Crystals that contain boron: volume per atom and maximum atomic spin moment

The table lists the volume per atom and maximum atomic spin moment of 8 crystals that contain boron, calculated with PBEsol in VASP. Only the mean atomic mass is not a calculated value. It is derived from the formula.

<table>
<tr><th>crystal</th><th>volume per atom (Å³)</th><th>mean atomic mass (u)</th><th>max. spin moment of an atom (μB)</th></tr>
<tr><td>NdRh3B (Pm-3m)</td><td>14.63</td><td>92.8</td><td>2.767</td></tr>
<tr><td>VMn3In2B4 (Cm)</td><td>10.50</td><td>48.9</td><td>0.848</td></tr>
<tr><td>Co8BN (P-42m)</td><td>10.23</td><td>49.6</td><td>1.212</td></tr>
<tr><td>Ni20Sn3B6 (Fm-3m)</td><td>10.14</td><td>55.0</td><td>0.048</td></tr>
<tr><td>Fe7NiB4 (Cmm2)</td><td>8.61</td><td>41.1</td><td>1.864</td></tr>
<tr><td>FeCoB (Cm)</td><td>8.53</td><td>41.9</td><td>1.941</td></tr>
<tr><td>Co2B (Fddd)</td><td>8.39</td><td>42.9</td><td>0.992</td></tr>
<tr><td>FeCoB2 (Pmc2_1)</td><td>7.62</td><td>34.1</td><td>1.011</td></tr>
</table>

The largest volume per atom in the table belongs to NdRh3B (14.63 Å³), the smallest to FeCoB2 (7.62 Å³). The mean atomic mass mostly follows the volume per atom. A crystal whose volume per atom is larger usually also has a higher mean atomic mass. The tendency does not hold for VMn3In2B4 and Ni20Sn3B6. With a volume per atom of 10.50 Å³ against 10.14 Å³, VMn3In2B4 still has a mean atomic mass of 48.9 u, which is lower than the 55.0 u of Ni20Sn3B6. The 3 crystals that contain iron have a mean volume per atom of 8.25 Å³, the others one of 10.78 Å³.